Table of density of states near the Fermi level, change in volume per atom and distance to the site's neighbours for point defects in crystals that contain aluminium

This table collects calculated density of states near the Fermi level, change in volume per atom and distance to the site's neighbours for 6 point defects in crystals that contain aluminium, obtained with r2SCAN in GPAW 26.7.0.

```json
[
  {"crystal": "LiAlGe", "crystal structure": "half-Heusler", "defect": "Sb-doped, cell of 48 atoms", "DOS within 0.4 eV of the Fermi level (states/eV per atom)": 0.098, "change in volume (%)": 1.2, "mean distance to neighbours (Å)": 2.76},
  {"crystal": "Zr3Ta3Al2C4", "crystal structure": "P-3m1", "defect": "25% N", "DOS within 0.4 eV of the Fermi level (states/eV per atom)": 0.320, "change in volume (%)": -1.3, "mean distance to neighbours (Å)": 2.27},
  {"crystal": "Ta4AlC3", "crystal structure": "P6_3/mmc", "defect": "12.5% Ti", "DOS within 0.4 eV of the Fermi level (states/eV per atom)": 0.245, "change in volume (%)": -1.2, "mean distance to neighbours (Å)": 2.20},
  {"crystal": "Li6AlCu", "crystal structure": "P-6m2", "defect": "8.33% Ag", "DOS within 0.4 eV of the Fermi level (states/eV per atom)": 0.342, "change in volume (%)": -3.0, "mean distance to neighbours (Å)": 2.82},
  {"crystal": "V2AlC", "crystal structure": "P6_3/mmc", "defect": "Zn-doped, cell of 32 atoms", "DOS within 0.4 eV of the Fermi level (states/eV per atom)": 0.541, "change in volume (%)": 0.0, "mean distance to neighbours (Å)": 2.81},
  {"crystal": "Ta3Al5", "crystal structure": "Pmmm", "defect": "20% Sn", "DOS within 0.4 eV of the Fermi level (states/eV per atom)": 0.533, "change in volume (%)": 4.7, "mean distance to neighbours (Å)": 2.94}
]
```

Of all entries, Zn-doped V2AlC has the highest density of states near the Fermi level, 0.541 states/eV per atom, and Sb-doped LiAlGe the lowest, 0.098 states/eV per atom. The density of states near the Fermi level generally follows the distance to the site's neighbours: a larger distance to the site's neighbours mostly comes with a higher density of states near the Fermi level. Compare Sb-doped LiAlGe and Zr3Ta3Al2C4 with 25% N: the distance to the site's neighbours is 2.76 Å for Sb-doped LiAlGe and 2.27 Å for Zr3Ta3Al2C4 with 25% N, yet the density of states near the Fermi level of Sb-doped LiAlGe, 0.098 states/eV per atom, is lower than that of Zr3Ta3Al2C4 with 25% N, 0.320 states/eV per atom. The density of states near the Fermi level of Li6AlCu with 8.33% Ag is 0.342 states/eV per atom and that of Zn-doped V2AlC is 0.541 states/eV per atom, although their distance to the site's neighbours is nearly the same: 2.82 Å against 2.81 Å.